# Table of single layers with mean nearest-neighbour distance and electron affinity

Here are 11 single layers with their mean nearest-neighbour distance and electron affinity. These values come from WC calculations run in SIESTA 5.4.2.

| crystal | mean nearest-neighbour distance (Å) | electron affinity (eV) |
|---|---|---|
| Sn2CO2 | 2.051 | 6.244 |
| ZrTiSnS6 | 2.469 | 5.597 |
| Zr2TiS6 | 2.479 | 5.560 |
| TiSn2S6 | 2.509 | 5.843 |
| WMoSe4 | 2.560 | 5.092 |
| HfSe3 | 2.568 | 5.172 |
| HfSe2 | 2.665 | 5.035 |
| In2Se3 | 2.721 | 5.753 |
| SnSe2 | 2.738 | 5.303 |
| BiCl3 | 2.749 | 4.525 |
| CdI2 | 2.990 | 3.735 |

- In this set, CdI2 has the largest mean nearest-neighbour distance, 2.990 Å, and Sn2CO2 the smallest, 2.051 Å.
- There is a general tendency for the mean nearest-neighbour distance to be smaller when the electron affinity is larger, but it is a tendency, not a strict rule.
- In2Se3 and WMoSe4 go against the trend. The electron affinity is larger for In2Se3 (5.753 eV versus 5.092 eV), but the mean nearest-neighbour distance of In2Se3 (2.721 Å) is larger than that of WMoSe4 (2.560 Å).